### Calculated maximum gap near the Fermi level and maximum shift of a host atom for point defects in crystals that contain germanium

Here, 15 point defects in crystals that contain germanium are listed with their maximum gap near the Fermi level and maximum shift of a host atom. Each value was computed with PBE in GPAW 26.7.0.

| crystal | crystal structure | defect | max. gap near the Fermi level (eV) | max. shift of a host atom (Å) |
|---|---|---|---|---|
| Si3Ge | Cm | Ge vacancy (site 2 of 2), cell of 31 atoms | 0.2 | 0.9 |
| Si4Ge5Sn | Cm | Li interstitial, cell of 31 atoms | 0.3 | 0.1 |
| Si3Ge5 | P3m1 | Si-on-Ge antisite (site 1 of 5), cell of 32 atoms | 0.3 | 0.0 |
| Si2Ge | Cm | Li interstitial, cell of 37 atoms | 0.3 | 0.1 |
| GeBi2Te2Se2 | – | Bi vacancy (next to 3 Se and 3 Te), sheet, cell of 27 atoms | 0.3 | 0.6 |
| Ge2TeS | Pm | Te vacancy, +0.8% biaxial strain in the (001) plane, cell of 31 atoms | 0.4 | 0.6 |
| GeSnTeSe | R3m | Sn vacancy, cell of 27 atoms | 0.6 | 0.2 |
| Si7Ge | Cm | Ge vacancy, cell of 31 atoms | 0.6 | 0.7 |
| GeSnO4 | Cmmm | H interstitial, cell of 25 atoms | 0.9 | 0.2 |
| Si3Ge3N8 | Pm | N vacancy (site 5 of 8), cell of 27 atoms | 1.2 | 0.9 |
| Si4GeSnN8 | Pm | N vacancy (site 6 of 8), cell of 27 atoms | 1.2 | 0.2 |
| SiGe5N8 | I-4 | Cu interstitial, cell of 29 atoms | 1.8 | 0.5 |
| SiGe3O8 | P2/m | Si-on-Ge antisite (site 1 of 2), cell of 48 atoms | 1.8 | 0.1 |
| Si2GeSnO8 | Cmmm | O vacancy (next to 1 O, 2 Si and 1 Sn), cell of 23 atoms | 2.3 | 0.8 |
| Mg4SiGeO8 | P3m1 | O vacancy (site 1 of 4), cell of 27 atoms | 3.1 | 0.2 |

Among these crystals, the maximum gap near the Fermi level is largest for the O vacancy in Mg4SiGeO8, with 3.1 eV. It is smallest for the Ge vacancy in Si3Ge, with 0.2 eV. In this table, the maximum shift of a host atom and the maximum gap near the Fermi level are not clearly related. I split the table into two groups. The 4 crystals that contain oxygen have a mean maximum gap near the Fermi level of 2.0 eV. For the rest, the mean is 0.7 eV.